### Tabulated electron affinity, ionisation energy and band gap for films with (11-20) faces

For 11 films with (11-20) faces, the electron affinity, ionisation energy and band gap were computed with CP2K using LDA. The values are collected in the table below. The structures used here are those obtained from a preceding relaxation with r2SCAN.

```json
[
  {"crystal": "ScTlS2(11-20)", "crystal structure": "P6_3/mmc", "film": "5.6 Å", "electron affinity (eV)": 3.47, "ionisation energy (eV)": 4.7, "band gap (eV)": 1.23},
  {"crystal": "GeSn5C4(11-20)", "crystal structure": "R3m", "film": "7.5 Å", "electron affinity (eV)": 4.26, "ionisation energy (eV)": 4.7, "band gap (eV)": 0.44},
  {"crystal": "ScGaCu2O4(11-20)", "crystal structure": "P-3m1", "film": "6.2 Å", "electron affinity (eV)": 3.92, "ionisation energy (eV)": 4.9, "band gap (eV)": 0.99},
  {"crystal": "MnZnS2(11-20)", "crystal structure": "P3m1", "film": "7.7 Å", "electron affinity (eV)": 4.27, "ionisation energy (eV)": 5.0, "band gap (eV)": 0.74},
  {"crystal": "CdSiSbN(11-20)", "crystal structure": "P3m1", "film": "3.9 Å", "electron affinity (eV)": 3.46, "ionisation energy (eV)": 5.1, "band gap (eV)": 1.68},
  {"crystal": "Mg2PCl(11-20)", "crystal structure": "P-6m2", "film": "9.0 Å", "electron affinity (eV)": 3.81, "ionisation energy (eV)": 5.2, "band gap (eV)": 1.41},
  {"crystal": "Ga5Sb2As2P(11-20)", "crystal structure": "R3m", "film": "4.1 Å", "electron affinity (eV)": 3.94, "ionisation energy (eV)": 5.2, "band gap (eV)": 1.29},
  {"crystal": "AlBN2(11-20)", "crystal structure": "P3m1", "film": "8.6 Å", "electron affinity (eV)": 2.54, "ionisation energy (eV)": 5.4, "band gap (eV)": 2.84},
  {"crystal": "MgTe(11-20)", "crystal structure": "wurtzite", "film": "6.8 Å", "electron affinity (eV)": 3.51, "ionisation energy (eV)": 6.1, "band gap (eV)": 2.55},
  {"crystal": "Zn2Cd2HgS5(11-20)", "crystal structure": "R3m", "film": "6.0 Å", "electron affinity (eV)": 4.33, "ionisation energy (eV)": 6.2, "band gap (eV)": 1.82},
  {"crystal": "CdHClO(11-20)", "crystal structure": "P6_3mc", "film": "3.7 Å", "electron affinity (eV)": 4.43, "ionisation energy (eV)": 7.8, "band gap (eV)": 3.35}
]
```

Broadly speaking, band gap and ionisation energy move together: the crystals whose band gap is larger mostly show a higher ionisation energy. The tendency is not without exceptions. Thus ScTlS2(11-20) has a larger band gap than MnZnS2(11-20) (1.23 eV against 0.74 eV), yet its ionisation energy is lower: 4.7 eV compared with 5.0 eV. Another departure concerns AlBN2(11-20), whose band gap of 2.84 eV is larger than the 1.82 eV of Zn2Cd2HgS5(11-20). Even so, the ionisation energy of AlBN2(11-20) (5.4 eV) is lower than that of Zn2Cd2HgS5(11-20) (6.2 eV). A mean band gap of 2.28 eV holds for the 3 crystals that contain cadmium, and one of 1.44 eV for all other entries. Of the crystals listed, CdHClO(11-20) has the largest band gap, at 3.35 eV, and GeSn5C4(11-20) the smallest, at 0.44 eV.